Take 11 zinc-doped crystals. Their change in volume per atom and distance to the site's neighbours, as listed below, were obtained from PBEsol calculations in VASP 6.6.1.

```
crystal        crystal structure                                                               defect  change in volume (%)  mean distance to neighbours (Å)
Li2GaIr                    F-43m                                           Zn-doped, cell of 32 atoms                 0.108                             2.57
NaTlF2                      R-3m                                           Zn-doped, cell of 28 atoms                -1.935                             2.06
Al2Ga4As5P                  P3m1                                           Zn-doped, cell of 36 atoms                -0.275                             2.43
Mo5SiB2                   I4/mcm                                           Zn-doped, cell of 32 atoms                 0.297                             2.61
Al3Ga3SbAs3P2               P31m                                           Zn-doped, cell of 36 atoms                -0.238                             2.44
CaNi2Si                 P6_3/mmc                                           Zn-doped, cell of 32 atoms                 0.944                             2.45
Al2CoNi                     Cmmm  Zn-doped, +0.5% biaxial strain in the (001) plane, cell of 32 atoms                 0.904                             2.67
GaSb                 zinc blende                                           Zn-doped, cell of 32 atoms                -0.921                             2.60
Cs2YAgCl6                  Fm-3m                                           Zn-doped, cell of 40 atoms                 0.184                             2.68
TiNbAl2Ru4                P4/mmm                                           Zn-doped, cell of 32 atoms                -0.028                             2.64
Cu2HgGeS4                  I-42m                                           Zn-doped, cell of 32 atoms                -1.695                             2.38
```

Put the distance to the site's neighbours next to the change in volume per atom. Where the distance to the site's neighbours is larger, the change in volume per atom is mostly larger as well. Compare Zn-doped TiNbAl2Ru4 with Zn-doped CaNi2Si. The distance to the site's neighbours is 2.64 Å for Zn-doped TiNbAl2Ru4 and 2.45 Å for Zn-doped CaNi2Si. The change in volume per atom is -0.028 % for Zn-doped TiNbAl2Ru4 and 0.944 % for Zn-doped CaNi2Si. So here the trend breaks, since the change in volume per atom of Zn-doped TiNbAl2Ru4 is smaller.

Zn-doped GaSb and Zn-doped Al3Ga3SbAs3P2 are another case. Compare the distance to the site's neighbours first: 2.60 Å for Zn-doped GaSb and 2.44 Å for Zn-doped Al3Ga3SbAs3P2. So Zn-doped GaSb has the larger distance to the site's neighbours. Now the change in volume per atom: -0.921 % for Zn-doped GaSb and -0.238 % for Zn-doped Al3Ga3SbAs3P2. So the change in volume per atom of Zn-doped GaSb is smaller, which goes against the tendency. Compare Zn-doped Mo5SiB2 and Zn-doped GaSb. Their distance to the site's neighbours is nearly the same, 2.61 Å and 2.60 Å. Their change in volume per atom is clearly different, 0.297 % and -0.921 %.